Calculations with LDA in SIESTA gave the density of states near the Fermi level and work function of the 16 films with (101) faces listed here. Structural relaxation had been carried out earlier with a different method, PBEsol.

| crystal | crystal structure | film | DOS within 0.2 eV of the Fermi level (states/eV per atom) | work function (eV) |
|---|---|---|---|---|
| TlNi2Se2(101) | I4/mmm | 7.3 Å | 0.96 | 4.91 |
| CoNiSi4(101) | P4/mmm | 12.3 Å | 0.26 | 5.03 |
| Co2B(101) | I4/mcm | 6.4 Å | 1.30 | 4.79 |
| Ti4NbRu5(101) | P4/m | 8.4 Å | 0.78 | 3.60 |
| PdPt(101) | P4/mmm | 6.7 Å | 2.16 | 5.81 |
| Zr2Si(101) | I4/mcm | 10.3 Å | 0.78 | 3.14 |
| Zr2Ir(101) | I4/mcm | 8.5 Å | 1.08 | 3.46 |
| WSi2(101) | I4/mmm | 11.9 Å | 0.43 | 5.13 |
| Ta2Si(101) | – | 10 Å, Si at the surface | 0.82 | 4.02 |
| TiSb2(101) | I4/mcm | 6.5 Å | 0.63 | 4.45 |
| NiRuSi3Ge(101) | – | 13 Å, Ge at the surface | 0.31 | 4.62 |
| CsMn2P2(101) | I4/mmm | 7.3 Å | 0.53 | 3.83 |
| Ta2Co(101) | I4/mcm | 9.5 Å | 1.05 | 4.13 |
| BaCr2As2(101) | I4/mmm | 11.5 Å | 0.75 | 4.08 |
| W2B(101) | I4/mcm | 7.2 Å | 0.56 | 4.34 |
| AlNiRuSi3(101) | – | 13 Å, Al at the surface | 0.43 | 4.25 |

Sorting the crystals by work function left their values of density of states near the Fermi level without any clear pattern. Of the crystals listed, PdPt(101) had the largest work function, 5.81 eV, and Zr2Si(101) had the smallest work function, 3.14 eV.